# Work function and density of states near the Fermi level of films with (10-10) faces: calculated values

For 10 films with (10-10) faces, the work function and density of states near the Fermi level given here were obtained from calculations with PBEsol, performed in GPAW. Structural relaxation preceded these calculations and was performed with PBE.

```
crystal          crystal structure                     film  work function (eV)  DOS within 0.2 eV of the Fermi level (states/eV per atom)
AuPt(10-10)                   R-3m                    4.1 Å                 5.6                                                      0.928
RuRe(10-10)                  P-3m1                    9.5 Å                 4.8                                                      0.902
WMoC2(10-10)                 P-3m1                    5.1 Å                 4.7                                                      0.721
HfSi(10-10)              NiAs type                   12.9 Å                 4.6                                                      0.273
NbReSi(10-10)                P-62m                   17.8 Å                 4.5                                                      0.560
CuAuSn2(10-10)               P-3m1                    3.7 Å                 4.4                                                      0.562
Nb3WC2(10-10)                    –   11 Å, W at the surface                 4.1                                                      0.610
Ti3Ta(10-10)                     –  11 Å, Ta at the surface                 4.0                                                      1.294
Ta2C(10-10)                      –   8 Å, Ta at the surface                 3.8                                                      0.860
Ta4Nb2C3(10-10)                  –   8 Å, Nb at the surface                 3.4                                                      0.791
```

The highest density of states near the Fermi level in the table belongs to Ti3Ta(10-10), with 1.294 states/eV per atom. The lowest density of states near the Fermi level is that of HfSi(10-10), with 0.273 states/eV per atom. No evident connection between the work function and the density of states near the Fermi level can be discerned in these data.